### A table of work function and density of states near the Fermi level for sheets that contain selenium

Below are calculated values of the work function and density of states near the Fermi level for 18 sheets that contain selenium, obtained with LDA in PySCF. Each structure was first relaxed with PBE+D3(BJ), and these calculations started from the result.

```
crystal                                form  work function (eV)  DOS within 0.2 eV of the Fermi level (states/eV per atom)
NbSe2               turned 180°, Se over Se                5.80                                                      0.882
TaSe2                              3 layers                5.51                                                      0.786
Cr2SeS2              turned 180°, S over Cr                5.01                                                      0.762
NbWSe2S2                       single layer                5.82                                                      0.602
TiMoSe4                            2 layers                5.79                                                      0.567
TaWSe4                             2 layers                5.47                                                      0.522
ReMoSe2S2                      single layer                4.35                                                      0.466
NbMoSe2S2                          2 layers                5.87                                                      0.434
HfNbSe4                        single layer                5.17                                                      0.423
TiSn2Se6                       single layer                6.04                                                      0.388
TaSnSe4                            2 layers                5.48                                                      0.380
Bi3Se4                             2 layers                4.81                                                      0.373
HfTaSe4                        single layer                4.95                                                      0.335
MoTeSe                         single layer                4.89                                                      0.328
GeSe2      turned 180°, Se over a deeper Se                5.78                                                      0.288
ZrTeSe              turned 180°, Se over Zr                5.18                                                      0.263
HfSnSe4                            2 layers                6.01                                                      0.252
TiSnSe4                            2 layers                5.89                                                      0.237
```

Sorting the crystals by density of states near the Fermi level gives no clear ordering of the work function.